Work function and density of states near the Fermi level of films with (100) faces that contain silicon

Below are 7 films with (100) faces that contain silicon, each with its work function and density of states near the Fermi level as calculated with r2SCAN in the unnamed code.

<table>
<tr><th>crystal</th><th>crystal structure</th><th>film</th><th>work function (eV)</th><th>DOS within 0.2 eV of the Fermi level (states/eV per atom)</th></tr>
<tr><td>NiSi2(100)</td><td>I4/mcm</td><td>5.5 Å</td><td>4.9</td><td>0.3</td></tr>
<tr><td>WMoSi4(100)</td><td>C2/m</td><td>15.6 Å</td><td>4.6</td><td>0.2</td></tr>
<tr><td>NbSiAs(100)</td><td>–</td><td>10 Å, As at the surface</td><td>4.4</td><td>0.4</td></tr>
<tr><td>Hf2Ti2Si6GeSn(100)</td><td>–</td><td>9 Å, Sn at the surface</td><td>4.1</td><td>0.5</td></tr>
<tr><td>ZrTiSi2Ge2(100)</td><td>C2</td><td>10.9 Å</td><td>4.0</td><td>0.4</td></tr>
<tr><td>ZrTiSi2(100)</td><td>P2_1/m</td><td>5.1 Å</td><td>3.7</td><td>0.6</td></tr>
<tr><td>LaCoSi(100)</td><td>–</td><td>8 Å, Si at the surface</td><td>2.9</td><td>0.5</td></tr>
</table>

Crystals with a higher density of states near the Fermi level mostly have a smaller work function. NiSi2(100) and WMoSi4(100) go against this. NiSi2(100) has the higher density of states near the Fermi level, 0.3 states/eV per atom to 0.2 states/eV per atom, while its work function of 4.9 eV is larger than the 4.6 eV of WMoSi4(100). The work function ranges from 2.9 eV for LaCoSi(100) up to 4.9 eV for NiSi2(100).